**Change in volume per atom and distance to the site's neighbours of point defects in crystals that contain oxygen**

13 point defects in crystals that contain oxygen were calculated with PBEsol in the unnamed plane-wave code. The table gives their change in volume per atom and distance to the site's neighbours.

```
crystal    crystal structure                                           defect  change in volume (%)  mean distance to neighbours (Å)
AlPO4                    I-4  20% Si, −1.5% biaxial strain in the (001) plane                -0.335                             1.64
WO3                   P4/ncc                                         12.5% Rh                -1.380                             1.88
MgZnO2                Pmc2_1                                           25% Ga                 1.906                             1.91
LaCu7O12                Im-3                       Pt-doped, cell of 40 atoms                 1.835                             1.98
Li2ScInO4              I-4m2                       Mn-doped, cell of 32 atoms                 2.323                             2.16
In2O3                   R-3c                                           25% Au                 0.897                             2.21
LiNbO3                   R3c                       Sb-doped, cell of 40 atoms                 4.581                             2.25
Mg2VO4                spinel                                         6.25% Cl                 4.354                             2.27
ZrO2                  Pca2_1                       Ca-doped, cell of 24 atoms                 3.105                             2.35
Mg3Zn2O5              I4/mmm                                           25% In                 9.297                             2.35
ScTaO4                  Pnc2                       La-doped, cell of 24 atoms                 4.734                             2.35
SrZrO3                  Pnma                                          8.33% P                 7.201                             2.52
Ca3SiO                  Imma                                          8.33% S                 2.863                             2.56
```

The change in volume per atom and the distance to the site's neighbours tend to increase together across the table. The trend breaks for Sb-doped LiNbO3 and Ca3SiO with 8.33% S. Although the change in volume per atom of Sb-doped LiNbO3 is larger, at 4.581 % against 2.863 %, its distance to the site's neighbours of 2.25 Å is smaller than the 2.56 Å of Ca3SiO with 8.33% S. Of all entries, Ca3SiO with 8.33% S reaches the largest distance to the site's neighbours (2.56 Å), while AlPO4 with 20% Si has the smallest (1.64 Å).